**Minimum direct gaps of selected crystals of space group C2/m**

The minimum direct gaps of 9 crystals of space group C2/m were calculated with GLLB-SC, using GPAW, and are collected in the table. The geometries used here come from relaxations with HSE06. The mean atomic mass column is obtained from the formula, not from the calculations.

```
crystal,mean atomic mass (u),minimum direct gap (eV)
Y2C3N6,27,5.09
V2Zn2O7,31,4.13
Nb2O5,38,5.27
In2Ge2O7,44,4.47
AlWO4,46,2.06
Ba2TaBiO6,76,4.36
KTlO,86,3.42
SnPb5S6,112,0.74
SnPb5Te6,160,1.05
```

The minimum direct gap ranges from 0.74 eV for SnPb5S6 to 5.27 eV for Nb2O5. Where the mean atomic mass is higher, the minimum direct gap is mostly smaller. In2Ge2O7 and V2Zn2O7 go against this: In2Ge2O7 has the higher mean atomic mass (44 u against 31 u), yet its minimum direct gap is larger (4.47 eV against 4.13 eV). The 6 crystals that contain oxygen have a mean minimum direct gap of 3.95 eV. The others average 2.29 eV.